The table lists the density of states near the Fermi level and work function of 6 films that contain copper, which I calculated with PBEsol in SIESTA 5.4.2. All structures come from an earlier relaxation with LDA.

```
crystal          crystal structure    film  DOS within 0.2 eV of the Fermi level (states/eV per atom)  work function (eV)
Ni3CuPt2(001)                 P2/m  18.7 Å                                                      1.769                5.33
NiCu(10-10)                   R-3m   3.5 Å                                                      1.437                4.90
Ti2CoCu(010)                P2_1/m   4.5 Å                                                      1.232                3.20
Al4CuRh(100)                  I422  11.9 Å                                                      0.448                4.11
Cu3Pt(100)                    P2/m  12.6 Å                                                      0.419                4.80
SrCuAgSi(11-20)                R3m   4.2 Å                                                      0.277                3.20
```

Of all entries, Ni3CuPt2(001) shows the highest density of states near the Fermi level, at 1.769 states/eV per atom, while the lowest density of states near the Fermi level belongs to SrCuAgSi(11-20), at 0.277 states/eV per atom. The density of states near the Fermi level and the work function tend to go together: a higher density of states near the Fermi level mostly comes with a larger work function. An exception to this tendency: Ti2CoCu(010) has a density of states near the Fermi level of 1.232 states/eV per atom, above the 0.419 states/eV per atom of Cu3Pt(100), but its work function (3.20 eV) is smaller than that of Cu3Pt(100) (4.80 eV).